# Density of states near the Fermi level, defect formation energy and outward shift of the neighbours of silicon vacancies, computed values

The table below lists the density of states near the Fermi level, defect formation energy and outward shift of the neighbours of 11 silicon vacancies, all calculated with PBEsol in the unnamed code.

<table>
<tr><th>crystal</th><th>crystal structure</th><th>defect</th><th>DOS within 0.4 eV of the Fermi level (states/eV per atom)</th><th>defect formation energy (eV)</th><th>mean outward shift of neighbours (Å)</th></tr>
<tr><td>Nb2Si3C5</td><td>Imm2</td><td>Si vacancy (site 1 of 2), cell of 29 atoms</td><td>0.29</td><td>3.27</td><td>0.334</td></tr>
<tr><td>TaWSi4</td><td>Cmmm</td><td>Si vacancy (next to 5 Si, 3 Ta and 2 W), cell of 35 atoms</td><td>0.34</td><td>3.33</td><td>−0.007</td></tr>
<tr><td>Pd2Si</td><td>Pnma</td><td>Si vacancy, cell of 23 atoms</td><td>0.29</td><td>0.13</td><td>−0.002</td></tr>
<tr><td>TiNbSi4</td><td>F222</td><td>Si vacancy (10-fold site), cell of 35 atoms</td><td>0.35</td><td>2.72</td><td>−0.030</td></tr>
<tr><td>W3MoSi8</td><td>P2/m</td><td>Si vacancy (site 1 of 4), cell of 23 atoms</td><td>0.36</td><td>3.06</td><td>−0.026</td></tr>
<tr><td>W2MoSi5Ge</td><td>Cm</td><td>Si vacancy (next to 1 Mo, 5 Si and 4 W), cell of 26 atoms</td><td>0.36</td><td>3.07</td><td>−0.009</td></tr>
<tr><td>CoNi3Si8</td><td>Cmmm</td><td>Si vacancy (next to 4 Ni), cell of 23 atoms</td><td>0.26</td><td>1.57</td><td>0.033</td></tr>
<tr><td>HfReSi</td><td>P-62m</td><td>Si vacancy (9-fold site), cell of 26 atoms</td><td>0.46</td><td>4.50</td><td>−0.013</td></tr>
<tr><td>Ni2Pt2Si3Ge</td><td>Pm</td><td>Si vacancy (next to 4 Ni, 2 Pt and 2 Si), cell of 31 atoms</td><td>0.27</td><td>1.80</td><td>0.032</td></tr>
<tr><td>TaW2Si6</td><td>C2/m</td><td>Si vacancy (next to 5 Si, 3 Ta and 2 W), cell of 26 atoms</td><td>0.34</td><td>3.19</td><td>0.004</td></tr>
<tr><td>HfTiIr2Si4</td><td>Pm</td><td>Si vacancy (site 3 of 4), cell of 31 atoms</td><td>0.52</td><td>−0.35</td><td>−0.111</td></tr>
</table>

Across these entries, the density of states near the Fermi level does not follow the defect formation energy in any recognizable way. Among the entries, the Si vacancy in HfReSi has the highest defect formation energy at 4.50 eV, while the Si vacancy in HfTiIr2Si4 has the lowest, at −0.35 eV. The energies listed are for neutral defects, where atoms are exchanged with the pure elements.